### Crystals of space group Cm and their minimum direct gap, effective electron mass and mean nearest-neighbour distance

This table holds the minimum direct gap, effective electron mass and mean nearest-neighbour distance of 10 crystals of space group Cm. The numbers come from PBE calculations run in VASP. The mean atomic mass is taken from the formula. It is not a result of the calculations. Whether all of these crystals can be made is not clear from these calculations. Some of them exist only on paper.

| crystal | mean atomic mass (u) | minimum direct gap (eV) | electron mass (mₑ) | mean nearest-neighbour distance (Å) |
|---|---|---|---|---|
| ScIn5N6 | 59 | 0.380 | 0.072 | 2.160 |
| Ge3TeSeS | 76 | 0.607 | 0.201 | 2.623 |
| AlGa4As4P | 64 | 0.720 | 0.047 | 2.446 |
| Ga3InN4 | 48 | 0.852 | 0.102 | 1.990 |
| K2Na3Ag3Se4 | 66 | 0.978 | 0.252 | 2.774 |
| SiGe2PbS5 | 60 | 1.169 | 0.530 | 2.365 |
| Rb6AlTlO6 | 60 | 1.367 | 0.497 | 2.309 |
| Ta3NbN4O4 | 63 | 2.225 | 1.426 | 1.954 |
| ScAl2Ga3N6 | 33 | 2.660 | 0.241 | 1.939 |
| La3ScO6 | 56 | 3.202 | 0.764 | 2.223 |

ScAl2Ga3N6 has the smallest mean nearest-neighbour distance of all entries. K2Na3Ag3Se4 has the largest mean nearest-neighbour distance. Crystals with a larger mean nearest-neighbour distance tend to have a higher mean atomic mass as well. The trend is not strict. For La3ScO6 the mean nearest-neighbour distance is 2.223 Å, for Ta3NbN4O4 it is 1.954 Å. So La3ScO6 has the larger mean nearest-neighbour distance. But the mean atomic mass of La3ScO6 (56 u) is lower than that of Ta3NbN4O4 (63 u). The mean nearest-neighbour distance of Ta3NbN4O4 is 1.954 Å. That of ScAl2Ga3N6 is 1.939 Å, almost the same. Still, their mean atomic mass values differ clearly: 63 u and 33 u.